**Table of band gaps for crystals that contain oxygen**

For 14 crystals that contain oxygen, I calculated the band gaps with LDA in FLEUR, and the results are in the table below. Before these calculations, I relaxed the structures with PBEsol. Only the mean atomic mass is not a result of the calculations, since it follows from the formula.

```
crystal	mean atomic mass (u)	band gap (eV)
MgMn4O8 (R-3m)	29	0.00
AlCuO2 (P6_3/mmc)	31	2.00
Ti2O (CdI2 type)	37	0.00
HfTi2VO8 (Cmmm)	38	0.00
LaAlO3 (Imma)	43	3.73
SrCuO2 (P4/mmm)	46	0.00
LaLuAl2O6 (R32)	46	4.83
Ba2ZrTiO6 (Fm-3m)	51	2.34
ZrHf2GeO8 (C2/m)	54	1.91
SrHfO3 (I4/mcm)	63	4.02
LuTaO4 (Cmmm)	70	2.64
TlCuO2 (P6_3/mmc)	75	0.00
La2TeO2 (I4/mmm)	87	1.97
Lu2SeO2 (P-3m1)	92	1.92
```

I can't see any clear relation between the mean atomic mass and the band gap in this table. Taking the 3 crystals that contain aluminium, the mean band gap is 3.52 eV, against 1.35 eV for the rest. Whether all of these crystals can be made is not something these calculations tell us. Some are known only on paper.